**Crystals that contain iridium: density, Fermi velocity and volume per atom**

The table covers 14 crystals that contain iridium. Their density, Fermi velocity and volume per atom were not measured but calculated, using PBEsol as implemented in VASP.

```
crystal   structure  density (g/cm³)  mean Fermi velocity (×10⁵ m/s)  volume per atom (Å³)
Co3Ir        P4/mmm            13.49                           2.922                  11.4
Co3Ir         P-6m2            13.19                           2.643                  11.6
NiCuIrRu      F-43m            13.66                           1.967                  12.6
NiIr           Cmmm            16.34                           2.976                  12.8
Cu2PtIr         R3m            16.19                           3.469                  13.2
PtRhIr2      I4/mmm            20.02                           4.484                  14.1
PtIr3          Imm2            22.27                           3.524                  14.4
PtIr        WC type            21.99                           3.366                  14.6
Ti2IrMo     Heusler            10.84                           4.012                  14.7
IrMo          P-3m1            16.21                           4.826                  14.8
Pt3Ir         P-6m2            21.70                           3.121                  14.9
TiTaIr2      P4/mmm            16.87                           4.174                  15.1
CuIrSbAs       P3m1            10.49                           5.243                  17.9
CaHfZnIr      F-43m            10.80                           5.456                  18.3
```

CaHfZnIr came out with the largest volume per atom (18.3 Å³), while Co3Ir (P4/mmm) had the smallest (11.4 Å³). In most pairs of crystals, the one with the larger volume per atom also had the higher Fermi velocity. Not every pair followed it. Pt3Ir had a larger volume per atom than PtRhIr2 (14.9 Å³ against 14.1 Å³), but a Fermi velocity of 3.121 ×10⁵ m/s, which was lower than the 4.484 ×10⁵ m/s of PtRhIr2. A close match in volume per atom (14.8 Å³ for IrMo, 14.9 Å³ for Pt3Ir) did not carry over to the Fermi velocity, which was 4.826 ×10⁵ m/s and 3.121 ×10⁵ m/s respectively.